# Effective hole mass and Debye temperature for a set of crystals that contain indium

Here you will find 16 crystals that contain indium with their effective hole mass and Debye temperature, each value calculated using PBEsol as implemented in VASP 6.6.1.

\begin{tabular}{lrrr}
\hline
crystal & structure & hole mass (mₑ) & elastic Debye temperature (K) \\
\hline
ScInN2 & I-42d & 1.624 & 393.97 \\
Al2InAs3 & I-4m2 & 0.157 & 317.53 \\
Y2AlInN4 & R3m & 0.613 & 554.55 \\
GaIn3P4 & P-4m2 & 0.137 & 319.14 \\
Na3Y2InS6 & C2/m & 0.546 & 345.33 \\
ScAl2In3N6 & P31m & 0.564 & 483.39 \\
AlInP2 & P-4m2 & 0.246 & 375.08 \\
AlIn2P3 & P3m1 & 0.205 & 342.16 \\
Sc3Al2InN6 & Pmm2 & 0.458 & 793.60 \\
YAl2InN4 & P-42m & 1.320 & 473.37 \\
AlInCu2Te4 & I-4 & 0.141 & 218.75 \\
AlGaIn2O6 & R-3 & 1.426 & 545.45 \\
In2CdSnP4 & I-42m & 0.112 & 288.80 \\
Al3InSb4 & P-43m & 0.146 & 252.81 \\
AlGa3InAs5 & Imm2 & 0.072 & 314.81 \\
Y3Al2InN6 & P31m & 2.114 & 409.68 \\
\hline
\end{tabular}

Of all entries, Y3Al2InN6 has the largest effective hole mass (2.114 mₑ) and AlGa3InAs5 has the smallest effective hole mass (0.072 mₑ). As a rough rule in this set, the larger the effective hole mass, the higher the Debye temperature, with some pairs breaking the pattern. A case that breaks the pattern is ScInN2. Its effective hole mass of 1.624 mₑ is larger than the 0.458 mₑ of Sc3Al2InN6, and yet its Debye temperature, at 393.97 K, is lower than the 793.60 K of Sc3Al2InN6. The 6 crystals that contain nitrogen have a mean effective hole mass of 1.115 mₑ. The others average 0.319 mₑ.